**Calculated maximum gap near the Fermi level, substitution energy and change in volume per atom for a set of gallium-doped crystals that contain oxygen**

The table lists the maximum gap near the Fermi level, substitution energy and change in volume per atom of 10 gallium-doped crystals that contain oxygen, calculated at the PBE level with the unnamed code.

```
crystal,crystal structure,defect,max. gap near the Fermi level (eV),substitution energy (eV),change in volume (%)
SiGeO4,Cmmm,"Ga-doped, cell of 48 atoms",2.6,3.93,1.79
SrTiO3,cubic perovskite,"Ga-doped, cell of 40 atoms",1.9,5.68,0.18
SnO2,Pbcn,"Ga-doped, cell of 24 atoms",1.0,1.66,-1.47
MgGeO3,R-3,"Ga-doped, cell of 40 atoms",3.1,4.17,1.47
Mg2ZnCdO4,Cm,"Ga-doped, cell of 32 atoms",1.0,-0.59,-0.98
Mg3Zn2O5,Immm,"Ga-doped, cell of 50 atoms",2.3,0.95,1.10
Ba2ZrTiO6,Amm2,"Ga-doped, cell of 40 atoms",3.0,5.98,-0.04
Si3SnO8,Immm,"Ga-doped, cell of 48 atoms",3.2,3.60,1.98
Ba2MnO3,C2/c,"Ga-doped, cell of 24 atoms",0.4,0.06,-0.57
Mg3Zn5O8,Cm,"Ga-doped, cell of 32 atoms",1.4,0.02,0.87
```

Of all entries, Ga-doped Ba2ZrTiO6 shows the highest substitution energy, 5.98 eV, whereas the substitution energy of Ga-doped Mg2ZnCdO4, −0.59 eV, is the lowest. With some exceptions, the crystals with a higher substitution energy also show a larger maximum gap near the Fermi level. One departure from the trend concerns Ga-doped SrTiO3 and Ga-doped Si3SnO8: the substitution energy of Ga-doped SrTiO3 is higher (5.68 eV versus 3.60 eV), yet its maximum gap near the Fermi level (1.9 eV) is smaller than that of Ga-doped Si3SnO8 (3.2 eV). The mean substitution energy is 0.13 eV for the 3 crystals that contain zinc and 3.58 eV for all others.